**Calculated values for crystals of space group P-4m2: minimum direct gap and mean nearest-neighbour distance**

For 10 crystals of space group P-4m2, the minimum direct gap and mean nearest-neighbour distance were computed with GPAW 26.7.0 using PBEsol. The values are collected in the table below.

| crystal | minimum direct gap (eV) | mean nearest-neighbour distance (Å) |
|---|---|---|
| RbSrInP2 | 0.62 | 2.94 |
| MgZnTe2 | 1.55 | 2.68 |
| ZnBeTe2 | 1.97 | 2.49 |
| CaCdO2 | 1.62 | 2.20 |
| TaBiO4 | 1.24 | 2.13 |
| NbBiO4 | 0.80 | 2.12 |
| ZrHf3O8 | 4.29 | 2.07 |
| Al2PN | 1.73 | 2.06 |
| HfTi3O8 | 2.33 | 1.94 |
| Si2SnCO8 | 3.22 | 1.54 |

Crystals with a larger mean nearest-neighbour distance tend to have a smaller minimum direct gap. Counter to this trend, the mean nearest-neighbour distance of ZnBeTe2 (2.49 Å) is larger than that of NbBiO4 (2.12 Å), and yet the minimum direct gap of ZnBeTe2 (1.97 eV) is larger than that of NbBiO4 (0.80 eV). A further exception is provided by ZrHf3O8 and HfTi3O8. Although ZrHf3O8 has the larger mean nearest-neighbour distance (2.07 Å against 1.94 Å), its minimum direct gap is larger than that of HfTi3O8 (4.29 eV against 2.33 eV). At the upper end of the mean nearest-neighbour distance values stands RbSrInP2 with 2.94 Å. The lower end is held by Si2SnCO8, with 1.54 Å.